## The substitution energy and change in volume per atom of zinc-doped crystals

Below are calculated values of the substitution energy and change in volume per atom for 20 zinc-doped crystals. The method is MACE-MPA-0, and the program is MACE.

<table>
<tr><th>crystal</th><th>crystal structure</th><th>defect</th><th>substitution energy (eV)</th><th>change in volume (%)</th></tr>
<tr><td>LaAlO3</td><td>R-3c</td><td>Zn-doped, cell of 70 atoms</td><td>5.1</td><td>1.380</td></tr>
<tr><td>Li2Al3AgO6</td><td>C2/m</td><td>Zn-doped, cell of 36 atoms</td><td>4.1</td><td>2.793</td></tr>
<tr><td>AlGaB4N6</td><td>Cm</td><td>Zn-doped, cell of 72 atoms</td><td>2.6</td><td>0.552</td></tr>
<tr><td>CoSi</td><td>P2_13</td><td>Zn-doped, cell of 32 atoms</td><td>2.6</td><td>1.429</td></tr>
<tr><td>MgGa2O4</td><td>Imma</td><td>Zn-doped, cell of 28 atoms</td><td>2.2</td><td>0.739</td></tr>
<tr><td>TiPt</td><td>Pmma</td><td>Zn-doped, cell of 32 atoms</td><td>1.4</td><td>−0.057</td></tr>
<tr><td>Al3CoNi2</td><td>P-3m1</td><td>Zn-doped, cell of 36 atoms</td><td>1.3</td><td>1.178</td></tr>
<tr><td>AlAgSe2</td><td>I-42d</td><td>Zn-doped, cell of 32 atoms</td><td>0.8</td><td>0.745</td></tr>
<tr><td>CoTe2</td><td>Pnnm</td><td>Zn-doped, cell of 24 atoms</td><td>0.8</td><td>3.365</td></tr>
<tr><td>Al2AsP</td><td>R3m</td><td>Zn-doped, +4.5% biaxial strain in the (0001) plane, cell of 28 atoms</td><td>0.6</td><td>0.483</td></tr>
<tr><td>Al3In3As5P</td><td>P3m1</td><td>Zn-doped, cell of 36 atoms</td><td>0.6</td><td>0.542</td></tr>
<tr><td>Ga3Sn</td><td>Cm</td><td>Zn-doped, cell of 32 atoms</td><td>0.0</td><td>−0.434</td></tr>
<tr><td>GaIn2As2P</td><td>Imm2</td><td>Zn-doped, cell of 30 atoms</td><td>0.0</td><td>−1.608</td></tr>
<tr><td>Ti4Cu2O</td><td>F-43m</td><td>Zn-doped, cell of 28 atoms</td><td>−0.1</td><td>0.711</td></tr>
<tr><td>Ga2InN3</td><td>P6_3mc</td><td>Zn-doped, cell of 36 atoms</td><td>−0.1</td><td>−1.405</td></tr>
<tr><td>Sc2CdS4</td><td>spinel</td><td>Zn-doped, cell of 28 atoms</td><td>−0.2</td><td>−2.112</td></tr>
<tr><td>GeTe</td><td>R3m</td><td>Zn-doped, cell of 32 atoms</td><td>−0.2</td><td>0.522</td></tr>
<tr><td>HgSe</td><td>P3_221</td><td>Zn-doped, cell of 24 atoms</td><td>−0.7</td><td>−1.276</td></tr>
<tr><td>NaLi6Sc</td><td>R-3m</td><td>Zn-doped, cell of 32 atoms</td><td>−0.8</td><td>−1.392</td></tr>
<tr><td>Cu2AuAsS4</td><td>P-42m</td><td>Zn-doped, cell of 32 atoms</td><td>−1.7</td><td>−0.068</td></tr>
</table>

The change in volume per atom ranges from −2.112 % for Zn-doped Sc2CdS4 to 3.365 % for Zn-doped CoTe2. In most cases, a larger change in volume per atom goes with a higher substitution energy. The tendency fails for Zn-doped CoTe2 and Zn-doped AlGaB4N6. Of the two, Zn-doped CoTe2 has the larger change in volume per atom, with 3.365 % against 0.552 %. But the substitution energy of Zn-doped CoTe2 is lower: 0.8 eV against 2.6 eV. The same holds for Zn-doped Ti4Cu2O and Zn-doped TiPt. The change in volume per atom of Zn-doped Ti4Cu2O is 0.711 %, and that of Zn-doped TiPt is −0.057 %. So Zn-doped Ti4Cu2O has the larger change in volume per atom. But the substitution energy of Zn-doped Ti4Cu2O is lower, with −0.1 eV against 1.4 eV. The mean change in volume per atom is 1.991 % for the 3 crystals that contain cobalt. It is 0.007 % for the remaining crystals.